Calculations with r2SCAN in the unnamed code give the density and volume per atom of the 17 crystals of space group P4/nmm shown in the table. The mean atomic mass is not a result of the calculations. It follows directly from the chemical formula.

```
crystal  mean atomic mass (u)  density (g/cm³)  volume per atom (Å³)
TiVN                       38            5.689                 10.98
CdCoO2                     51            7.427                 11.37
MgCdO2                     42            6.132                 11.42
TiVC                       37            5.281                 11.62
HfInN2                     80           10.957                 12.17
CeSnO4                     54            7.335                 12.18
ZrInN2                     59            7.837                 12.40
CaCdO2                     46            5.728                 13.37
TaNi                      120           13.960                 14.25
SrCaF4                     34            3.814                 14.78
WMo                       140           14.733                 15.77
TaRh                      142           14.706                 16.03
TiMo                       72            7.405                 16.13
ZnAu                      131           13.463                 16.18
AlAu                      112           11.094                 16.76
InMo                      105            9.294                 18.83
Pb2SeS                    131            7.763                 28.10
```

The volume per atom is largest for Pb2SeS and smallest for TiVN, at 28.10 Å³ and 10.98 Å³ respectively. In general, the larger the volume per atom, the higher the mean atomic mass, although the trend is not strict.

An exception: SrCaF4 has a larger volume per atom than CdCoO2 (14.78 Å³ and 11.37 Å³), but the mean atomic mass of SrCaF4, 34 u, is lower than that of CdCoO2, 51 u. For the 3 entries that contain nitrogen, the volume per atom averages 11.85 Å³. For all other entries it averages 15.48 Å³. Although the volume per atom of TaRh (16.03 Å³) nearly equals that of TiMo (16.13 Å³), the mean atomic mass differs clearly, 142 u for TaRh and 72 u for TiMo.